The table below lists the minimum direct gap and formation energy of 10 crystals that contain sulfur, all calculated with PBEsol in ABINIT 10.8.3.

```
crystal,structure,minimum direct gap (eV),formation energy (eV/atom)
CaS,rock salt,3.004,-2.2291
ZnCdSeS,R3m,0.557,-0.6140
AlPS4,I-4,2.450,-0.5822
Pb5Te3S2,I4/mmm,0.241,-0.3960
Al2CS,P3m1,2.183,-0.4432
MgCd3SeS3,P3m1,0.990,-0.7983
CaSO4,Cmcm,6.653,-2.3205
Zn2SeS,P6_3mc,1.439,-0.7320
MgZn4Se2S3,R3m,1.615,-0.8626
CsLuS2,R-3m,2.573,-1.8639
```

The largest minimum direct gap belongs to CaSO4, at 6.653 eV. At the other end sits Pb5Te3S2, whose minimum direct gap of 0.241 eV is the smallest in the table. Next, compare formation energy and minimum direct gap. In this table, a higher formation energy usually goes along with a smaller minimum direct gap. Looking closely, AlPS4 and MgCd3SeS3 do not fit the pattern. The formation energy is −0.5822 eV/atom for AlPS4 and −0.7983 eV/atom for MgCd3SeS3, while the minimum direct gap is 2.450 eV for AlPS4 and 0.990 eV for MgCd3SeS3, so the minimum direct gap of AlPS4 is larger. For a further exception, take Al2CS and ZnCdSeS. You would expect Al2CS, with the higher formation energy of −0.4432 eV/atom against −0.6140 eV/atom, to follow the trend. Its minimum direct gap, however, is larger: 2.183 eV for Al2CS compared with 0.557 eV for ZnCdSeS. Of the crystals listed, 4 contain selenium. Their mean minimum direct gap is 1.150 eV, while the others have a mean of 2.851 eV.